**Band gaps across crystals that contain bromine**

This page collects the calculated band gaps of 12 crystals that contain bromine, obtained with r2SCAN+D3(BJ) in GPAW 26.7.0. Mean atomic masses come from the formulas, not from the calculations.

```
crystal              band gap (eV)  mean atomic mass (u)
W4As4IBr3 (Pm)                0.00                   117
RuBr3 (P6_3/mcm)              0.00                    85
CsPbIBr2 (P4/mmm)             1.66                   125
W2As2IBr (Pm)                 0.00                   121
CuBr (zinc blende)            0.90                    72
ZrHf2TiBr4N4 (Fmm2)           1.76                    73
Li3BrCl2 (I4/mmm)             6.67                    29
NbS2Br2 (P-1)                 1.73                    63
ZrBr3 (P6_3/mcm)              0.00                    83
Ag2IBr (P6_3mc)               1.51                   106
ZnCdBr2Cl2 (Cm)               3.75                    68
K2CdBr2F2 (P4/mmm)            3.60                    55
```

Crystals with a larger band gap mostly have a lower mean atomic mass. Compare CsPbIBr2 and ZrBr3: the band gap of CsPbIBr2 is larger (1.66 eV against 0.00 eV), but its mean atomic mass is higher (125 u against 83 u).